The table lists electron affinity, ionisation energy and minimum direct gap for 7 single layers. All values were calculated with LDA in VASP 6.6.1. These calculations used structures already relaxed with PBEsol.

```
crystal	electron affinity (eV)	ionisation energy (eV)	minimum direct gap (eV)
AsCl3	4.51	7.429	3.1
SbCl3	4.57	7.296	2.8
PtSnS4	5.09	6.229	1.7
WTeSe	3.67	5.082	1.4
MoTeSe	3.91	5.264	1.4
ZrPtS4	5.42	6.099	0.9
BiAsTe2Se	4.79	5.212	0.8
```

The minimum direct gap ranges from 0.8 eV for BiAsTe2Se to 3.1 eV for AsCl3. Crystals with a larger minimum direct gap mostly have a higher ionisation energy as well. WTeSe and ZrPtS4 go against this. WTeSe has the larger minimum direct gap (1.4 eV against 0.9 eV), yet its ionisation energy is lower: 5.082 eV against 6.099 eV. Averaged over the 3 crystals that contain selenium, the minimum direct gap comes to 1.2 eV. Over the others it comes to 2.1 eV.